Computed outward shift of the neighbours, gap between filled and empty levels and maximum shift of a host atom for selenium vacancies

We calculated the outward shift of the neighbours, gap between filled and empty levels and maximum shift of a host atom of 8 selenium vacancies with PBE, using CP2K 2026.2, and collect the results here.

```
crystal    crystal structure                                                                defect  mean outward shift of neighbours (Å)  gap between filled and empty levels (eV)  max. shift of a host atom (Å)
TiSeS                      –                                   Se vacancy, sheet, cell of 35 atoms                                   0.3                                      0.00                          0.344
HfSeS                      –                                   Se vacancy, sheet, cell of 35 atoms                                   0.4                                      0.00                          0.362
KPt2Se3                 R-3m                                          Se vacancy, cell of 23 atoms                                  −0.2                                      0.03                          0.489
Pt2TeSe3                   –                     Se vacancy (site 1 of 3), sheet, cell of 23 atoms                                  −0.1                                      0.07                          0.308
BiSbTe2Se                  –           Se vacancy (next to 2 Bi and 4 Sb), sheet, cell of 19 atoms                                  −0.1                                      0.27                          0.164
Cd5TeSe4                 R3m                            Se vacancy (site 1 of 4), cell of 29 atoms                                  −0.3                                      0.42                          0.684
B2SeC                    R3m                                          Se vacancy, cell of 27 atoms                                  −0.2                                      1.55                          0.312
Zn2SeS                  P3m1  Se vacancy, −3% biaxial strain in the (0001) plane, cell of 35 atoms                                  −0.3                                      1.76                          0.594
```

The gap between filled and empty levels and the outward shift of the neighbours tend to move in opposite directions, so a larger gap between filled and empty levels usually comes with a smaller outward shift of the neighbours. Compare the Se vacancy in BiSbTe2Se and the Se vacancy in KPt2Se3. The gap between filled and empty levels is larger for the Se vacancy in BiSbTe2Se (0.27 eV against 0.03 eV), but the outward shift of the neighbours of the Se vacancy in BiSbTe2Se is larger (−0.1 Å against −0.2 Å), contrary to the trend. Averaged over the 3 crystals that contain sulfur, the outward shift of the neighbours is 0.1 Å. For the rest of the table it is −0.2 Å.